**Table of transverse speed of sound and Poisson's ratio for crystals with the Heusler structure**

The table lists the transverse speed of sound and Poisson's ratio of 12 crystals with the Heusler structure, calculated with PET-OMat-S in UPET.

```
crystal  transverse speed of sound (km/s)  Poisson's ratio
KNa2Sb                               1.96            0.243
KNa2Bi                               1.56            0.250
Eu2AlHg                              1.62            0.253
BeAlCo2                              4.16            0.256
TaV2W                                1.51            0.431
KNa2As                               2.06            0.266
KNa2P                                2.41            0.275
In2NiAg                              1.31            0.409
LuMnRh2                              2.29            0.310
CrCo2Si                              3.33            0.333
Ta2OsW                               2.62            0.295
Ti2AlMo                              2.87            0.357
```

The Poisson's ratio shows no clear dependence on the transverse speed of sound in these data. Of the crystals, 4 contain sodium. Their mean Poisson's ratio is 0.259, against 0.331 for the rest. The Poisson's ratio does not follow the group in one direction (KNa2P 0.275, KNa2As 0.266, KNa2Sb 0.243, KNa2Bi 0.250).